# Computed formation energy and volume per atom for crystals that contain mercury

Below are 10 crystals that contain mercury with their formation energy and volume per atom, calculated with PET-OMat-S+D3(BJ) using UPET 0.3.1. The mean atomic mass comes straight from the formula, not from the calculations.

```
crystal        structure  mean atomic mass (u)  formation energy (eV/atom)  volume per atom (Å³)
CdCu4HgSi2Se8         Pm                    78                     -0.2851                  22.2
Mg3HgTe2S2          P3m1                    74                     -0.8692                  27.8
Hg4TeS3            P-43m                   128                     -0.1479                  28.2
HgPbS2              P3m1                   118                     -0.1999                  28.9
Hg4Te2SeS          P-42m                   146                     -0.1154                  31.4
HgZnTe2              R3m                   130                     -0.2146                  31.6
MnHgTe2               Cm                   128                     -0.0729                  32.4
ZnHg4Te5            Imm2                   151                     -0.1399                  33.7
Mg2Cd2HgTe5           C2                   111                     -0.4765                  34.0
CsHgBr3         P6_3/mmc                   115                     -1.2597                  35.5
```

The range of formation energy runs from -1.2597 eV/atom for CsHgBr3 up to -0.0729 eV/atom for MnHgTe2. There is a clear tendency here. Where the mean atomic mass is higher, the formation energy is usually higher too. The tendency does not hold for ZnHg4Te5 and MnHgTe2. With 151 u, ZnHg4Te5 has a higher mean atomic mass than MnHgTe2 (128 u), while its formation energy, -0.1399 eV/atom, is lower than that of MnHgTe2 (-0.0729 eV/atom).